Calculated electron affinity, mean nearest-neighbour distance and minimum direct gap of sheets that contain sulfur

The table below gives the electron affinity, mean nearest-neighbour distance and minimum direct gap for 13 sheets that contain sulfur, all of them calculated with WC in SIESTA.

\begin{tabular}{lrrr}
\hline
crystal & electron affinity (eV) & mean nearest-neighbour distance (Å) & minimum direct gap (eV) \\
\hline
Zr2SnS6 & 6.039 & 2.572 & 1.1 \\
ZrSn3S8 & 6.037 & 2.581 & 1.1 \\
HfSn3S8 & 5.999 & 2.575 & 1.2 \\
ZrHfSn2S8 & 5.426 & 2.540 & 1.5 \\
ZrHfSe2S2 & 5.338 & 2.585 & 0.5 \\
BiSb5S9 & 5.213 & 2.721 & 0.8 \\
GeBiSbS4 & 5.075 & 2.653 & 0.9 \\
PtSnS4 & 4.805 & 2.431 & 1.7 \\
PtS2 & 4.687 & 2.395 & 1.9 \\
Pt2SnS6 & 4.480 & 2.419 & 2.0 \\
NbReWS6 & 4.380 & 2.406 & 1.4 \\
Ga4TeSeS2 & 3.692 & 2.416 & 1.5 \\
Ga2SeS & 3.632 & 2.405 & 2.6 \\
\hline
\end{tabular}

On the whole, the mean nearest-neighbour distance rises with the electron affinity: where the electron affinity is larger, the mean nearest-neighbour distance is mostly larger too. An exception is Zr2SnS6: its electron affinity of 6.039 eV is larger than that of BiSb5S9 (5.213 eV), but its mean nearest-neighbour distance is smaller, 2.572 Å compared with 2.721 Å.